Calculated lattice parameter a and density of states near the Fermi level for crystals of space group R3m that contain carbon

For 12 crystals of space group R3m that contain carbon, the lattice parameter a and density of states near the Fermi level given below were calculated with LDA using Quantum ESPRESSO 7.5.

```
crystal,a (Å),DOS within 0.2 eV of the Fermi level (states/eV per atom)
GePb5C4,3.787,0.19
Si3C,3.273,0.23
Al4GeC2,3.183,0.27
HfNbCN,3.147,0.32
HfTaCN,3.143,0.29
TaNbCN,3.106,0.30
Ta3C2,3.088,0.42
TiNbC,3.073,0.72
HfVCN,3.055,0.43
HfTi4CN4,3.015,0.36
Ti5AlRuC3,2.993,0.43
TiVCN,2.923,0.40
```

Comparing any two crystals, the one with the higher density of states near the Fermi level usually has the smaller lattice parameter a. For TiNbC and TiVCN, the density of states near the Fermi level is 0.72 states/eV per atom and 0.40 states/eV per atom, and the lattice parameter a is 3.073 Å and 2.923 Å. Here the crystal with the higher density of states near the Fermi level has the larger lattice parameter a, against the tendency. One element descends its group in the series HfVCN 3.055 Å, HfNbCN 3.147 Å, HfTaCN 3.143 Å, yet the lattice parameter a goes up and down rather than steadily one way. Averaged over the 4 crystals that contain titanium, the lattice parameter a is 3.001 Å. For the remaining crystals the mean is 3.223 Å.

Calculations of this kind do not show whether all of these crystals can be made. Some of them exist only on paper.